**Crystals of three elements: shear modulus, volume per atom and minimum optical phonon frequency**

We tabulate the shear modulus, volume per atom and minimum optical phonon frequency for 16 crystals of three elements. Every entry was calculated. The method is Stillinger-Weber, and the program is LAMMPS 22 Jul 2025.

| crystal | shear modulus (GPa) | volume per atom (Å³) | min. optical phonon at Γ (cm⁻¹) |
|---|---|---|---|
| Cd6TeS5 (P31m) | 37 | 26.2 | 84.53 |
| ZnCd4S5 (Imm2) | 37 | 23.7 | 74.94 |
| Hg3SeS2 (Imm2) | 22 | 26.1 | 59.60 |
| ZnHg2S3 (I-4m2) | 22 | 23.2 | 57.13 |
| Cd5Te2S3 (I-4m2) | 28 | 28.2 | 51.11 |
| Hg2SeS (Pmc2_1) | 21 | 26.6 | 47.68 |
| Zn5TeS4 (R3m) | 35 | 21.8 | 45.47 |
| Hg2TeS (R3m) | 16 | 29.0 | 45.12 |
| Cd4HgS5 (R3m) | 38 | 24.9 | 44.42 |
| ZnCd3Te4 (P3m1) | 20 | 32.4 | 34.41 |
| ZnHg4Te5 (Imm2) | 15 | 32.6 | 32.70 |
| Hg5Te4Se (Imm2) | 15 | 32.5 | 32.28 |
| Zn3Te2Se (P6_3mc) | 28 | 26.5 | 32.28 |
| ZnHgSe2 (P6_3mc) | 22 | 25.3 | 31.10 |
| CdHg4Te5 (I-4m2) | 15 | 33.8 | 30.51 |
| CdHg4Te5 (R3m) | 15 | 33.8 | 22.50 |

Crystals with a higher shear modulus mostly have a smaller volume per atom. This is a tendency, not a strict rule. Cd6TeS5 and ZnHg2S3 go against this tendency. Cd6TeS5 has the higher shear modulus, 37 GPa against 22 GPa. Yet its volume per atom is larger, 26.2 Å³ against 23.2 Å³. The mean volume per atom is 25.5 Å³ for the 9 crystals that contain sulfur. It is 31.0 Å³ for the others.